Crystals that contain rhenium: density and volume per atom

This table collects calculated density and volume per atom for 11 crystals that contain rhenium. The calculations were carried out in VASP 6.6.1 with r2SCAN.

```
crystal     structure  density (g/cm³)  volume per atom (Å³)
ReSnTe2S2        Imm2             6.17                27.984
ReWMoO9          P3m1             6.21                13.600
Re2MoO9        P4/mmm             6.31                13.431
ReTeS           F-43m             8.82                21.699
TaRe2WP4         Amm2            12.30                14.536
MnAl2Re3         Amm2            13.61                13.572
TiTaNb2Re4       P2/m            15.16                15.871
AgRe             Cmmm            15.43                15.821
ZrHf3Re8         P3m1            17.11                17.116
OsRe2B2        P4/mbm            17.66                10.986
ReW              Cmmm            20.15                15.247
```

- ReSnTe2S2 comes out with the largest volume per atom in the table, 27.984 Å³, whilst OsRe2B2 has the smallest volume per atom, 10.986 Å³.
- No clear trend links the density to the volume per atom in this set of results.
- The density of a crystal can be found by dividing its mean atomic mass by its volume per atom. If the mass is in u and the volume in Å³, the result is multiplied by 1.6605 to convert it to g/cm³.
- Although the volume per atom of ReWMoO9 (13.600 Å³) is very close to that of MnAl2Re3 (13.572 Å³), the density is quite different: 6.21 g/cm³ against 13.61 g/cm³.